### Computed defect formation energy, outward shift of the neighbours, maximum shift of a host atom and density of states near the Fermi level of point defects in crystals that contain hafnium

The following table holds the defect formation energy, outward shift of the neighbours, maximum shift of a host atom and density of states near the Fermi level of 11 point defects in crystals that contain hafnium. All values come from calculations with PBEsol in VASP 6.6.1.

\begin{tabular}{lrrrrrr}
\hline
crystal & crystal structure & defect & defect formation energy (eV) & mean outward shift of neighbours (Å) & max. shift of a host atom (Å) & DOS within 0.4 eV of the Fermi level (states/eV per atom) \\
\hline
Hf4BC3 & Pm-3m & Hf vacancy (next to 2 B and 4 C), cell of 31 atoms & 8.980 & 0.08 & 0.1 & 0.314 \\
Hf3C2N & I4/mmm & Hf vacancy (next to 5 C and 1 N), cell of 29 atoms & 7.767 & 0.09 & 0.1 & 0.243 \\
ZrHfTi2Si8 & C222 & Ti vacancy, cell of 35 atoms & 4.382 & 0.00 & 0.1 & 0.390 \\
HfTi3N4 & Pm-3m & Ti vacancy, cell of 31 atoms & 3.464 & 0.07 & 0.1 & 0.401 \\
Hf2S & P6\_3/mmc & S vacancy, cell of 23 atoms & 1.060 & -0.08 & 0.1 & 0.482 \\
ZrHf2TiN4 & R3m & Hf vacancy (site 1 of 2), cell of 31 atoms & 2.977 & 0.08 & 0.1 & 0.297 \\
SrHfNi2Sb2 & R3m & Sr vacancy, cell of 23 atoms & 2.747 & -0.03 & 0.1 & 0.258 \\
HfTi2N3 & P-3m1 & Hf-on-Ti antisite, cell of 24 atoms & 0.050 & 0.03 & 0.0 & 0.347 \\
Zr3HfCN3 & R3m & N vacancy (site 1 of 3), cell of 31 atoms & 3.236 & 0.05 & 0.1 & 0.273 \\
HfN & I4/mmm & Hf vacancy, −1\% biaxial strain in the (001) plane, cell of 31 atoms & 2.614 & 0.04 & 0.1 & 0.280 \\
Zr2HfMoB8 & Pmmm & Mo-on-Zr antisite (site 1 of 2), cell of 24 atoms & 2.331 & -0.03 & 0.1 & 0.322 \\
\hline
\end{tabular}

The outward shift of the neighbours and the defect formation energy tend to move together: where the outward shift of the neighbours is larger, the defect formation energy is usually higher too. A comparison of the Hf vacancy in ZrHf2TiN4 and the Ti vacancy in ZrHfTi2Si8 runs against this tendency. The Hf vacancy in ZrHf2TiN4 has the larger outward shift of the neighbours of the two (0.08 Å against 0.00 Å), while its defect formation energy (2.977 eV) is lower than that of the Ti vacancy in ZrHfTi2Si8 (4.382 eV). The Hf vacancy in Hf3C2N gives the largest outward shift of the neighbours, 0.09 Å. At the other end, the S vacancy in Hf2S gives -0.08 Å. For the 6 crystals that contain nitrogen, the mean outward shift of the neighbours is 0.06 Å, compared with -0.01 Å for the rest. All defects carry no charge. Their energies assume that atoms are exchanged with the pure elements.